The table lists maximum atomic spin moment and formation energy for 12 crystals of space group P4/mmm, calculated with r2SCAN+rVV10 in the unnamed code. Mean atomic mass follows directly from composition and needs no calculation. Some of these crystals exist only on paper. The calculations do not show which of them can be made.

```
crystal     mean atomic mass (u)  max. spin moment of an atom (μB)  formation energy (eV/atom)
Ca3MnO4                    29.90                               4.2                       -2.91
SrLaFe2O5                  46.47                               3.7                       -2.54
SrYFe2O5                   40.91                               3.6                       -2.57
SrLuFe2O5                  50.47                               3.6                       -2.54
Sr3ZnFe2O6                 44.66                               3.2                       -2.25
Sr3MgFe2O6                 41.24                               3.2                       -2.43
Sr3Fe2CoO6                 44.12                               3.2                       -2.20
TiFePb2O6                  61.41                               3.1                       -1.99
Sr2TiFeO6                  37.49                               3.1                       -2.93
TiCoF6                     27.60                               2.6                       -3.09
SrTi3O6                    32.72                               1.6                       -3.08
K2CuCl4                    40.51                               0.6                       -1.65
```

Of all entries, K2CuCl4 shows the highest formation energy (-1.65 eV/atom) and TiCoF6 the lowest (-3.09 eV/atom). Formation energy and mean atomic mass tend to rise together: where formation energy is higher, mean atomic mass is usually higher. Compare K2CuCl4 and SrLuFe2O5: formation energy is -1.65 eV/atom and -2.54 eV/atom, mean atomic mass is 40.51 u and 50.47 u. So K2CuCl4 has the higher formation energy but the lower mean atomic mass. Mean formation energy: -2.77 eV/atom for the 4 crystals that contain titanium, -2.39 eV/atom for the rest.